Results for films with (11-20) faces: work function and density of states near the Fermi level

For 13 films with (11-20) faces we compute the work function and density of states near the Fermi level with r2SCAN in VASP. The table gives the values.

```
crystal,crystal structure,film,work function (eV),DOS within 0.2 eV of the Fermi level (states/eV per atom)
ScCu2N2Cl(11-20),P-6m2,4.8 Å,4.748,0.74
TiSe(11-20),NiAs type,6.7 Å,4.022,0.66
ZrHfTiN3(11-20),P3m1,9.4 Å,2.938,0.38
Hf4BiAsP2(11-20),P-6m2,5.6 Å,4.072,0.34
YGaPt2(11-20),P6_3/mmc,10.8 Å,3.950,0.45
NiCuSb2(11-20),P-3m1,6.1 Å,4.710,0.49
NbWCN(11-20),P3m1,7.3 Å,4.389,0.52
MgSc2N(11-20),P6_3/mmc,6.4 Å,3.160,0.98
ThAg2(11-20),P6/mmm,12.0 Å,3.729,0.90
PtRu(11-20),WC type,8.2 Å,4.993,1.35
TiAl2Co(11-20),R3m,8.5 Å,3.535,0.75
In2TeSe(11-20),R-3m,8.5 Å,4.355,0.17
Zr2CN(11-20),R-3m,6.5 Å,3.122,0.49
```

For these crystals, knowing the work function tells us little about the density of states near the Fermi level. The largest value of the work function belongs to PtRu(11-20) (4.993 eV) and the smallest to ZrHfTiN3(11-20) (2.938 eV). Close values of the work function (3.160 eV for MgSc2N(11-20), 3.122 eV for Zr2CN(11-20)) do not bring close values of the density of states near the Fermi level, which are 0.98 states/eV per atom and 0.49 states/eV per atom. The mean work function is 3.498 eV among the 3 crystals that contain titanium and 4.123 eV among the others.